### Computed onset of strong absorption, volume per atom, refractive index at 589 nm and density of selected crystals of space group P3m1

The table lists the onset of strong absorption, volume per atom, refractive index at 589 nm and density of 6 crystals of space group P3m1, calculated with HSE06 in VASP.

```
crystal,onset of absorption above 10 per μm (eV),volume per atom (Å³),refractive index at 589 nm,density (g/cm³)
Mg2HgAs2,1.72,21.7,4.3,6.11
Mg4ZnHgAs4,2.03,20.9,4.2,5.27
Mg2ZnAs2,2.52,20.1,3.7,4.37
Mg5HgSe2S4,4.28,24.3,2.2,3.46
Rb2KNb3O9,5.03,13.4,2.1,5.22
SiC,5.71,10.3,2.5,3.24
```

In most cases the onset of strong absorption is lower where the refractive index at 589 nm is higher. SiC deviates from this trend: its refractive index at 589 nm (2.5) exceeds that of Mg5HgSe2S4 (2.2), yet its onset of strong absorption (5.71 eV) is higher than that of Mg5HgSe2S4 (4.28 eV). The refractive index at 589 nm of Mg2HgAs2, 4.3, is the maximum of the set. The minimum, 2.1, belongs to Rb2KNb3O9.

It is not established by these calculations that all listed crystals can be synthesised, and some of them exist only as models.